Computed Fermi velocity and net spin moment per atom of selected crystals of two elements

This file covers 16 crystals of two elements. Their Fermi velocity and net spin moment per atom are results of calculations with r2SCAN+rVV10 in VASP, not measured values. The column of mean atomic mass is computed from composition, not from the calculations.

\begin{tabular}{lrrr}
\hline
crystal & mean atomic mass (u) & mean Fermi velocity (×10⁵ m/s) & net moment per atom (μB) \\
\hline
IrRu (CsCl type) & 146.6 & 5.867 & 1.15 \\
TmSb (rock salt) & 145.3 & 1.298 & 0.85 \\
VPt (CsCl type) & 123.0 & 3.167 & 1.37 \\
VTe2 (CdI2 type) & 102.0 & 2.407 & 0.42 \\
Mn3Pt (Cu3Au type) & 90.0 & 3.462 & 3.06 \\
CoPd (WC type) & 82.7 & 3.694 & 1.16 \\
FeRu (CsCl type) & 78.5 & 3.147 & 1.97 \\
FeNi3 (Cu3Au type) & 58.0 & 3.662 & 1.31 \\
FeNi (WC type) & 57.3 & 3.797 & 1.69 \\
TiCu (CsCl type) & 55.7 & 4.003 & 0.47 \\
FeS (rock salt) & 44.0 & 2.176 & 2.00 \\
CoO (rock salt) & 37.5 & 0.895 & 1.50 \\
CrSi2 (fluorite) & 36.1 & 7.443 & 1.01 \\
FeO (rock salt) & 35.9 & 3.279 & 2.00 \\
CuO2 (Fmmm) & 31.8 & 2.447 & 0.33 \\
VO2 (fluorite) & 27.6 & 1.528 & 0.33 \\
\hline
\end{tabular}

IrRu and CoPd differ little in the net spin moment per atom, at 1.15 μB and 1.16 μB, but their mean atomic mass, 146.6 u and 82.7 u, is distinctly different. Within the present data, the net spin moment per atom gives little indication of the mean atomic mass.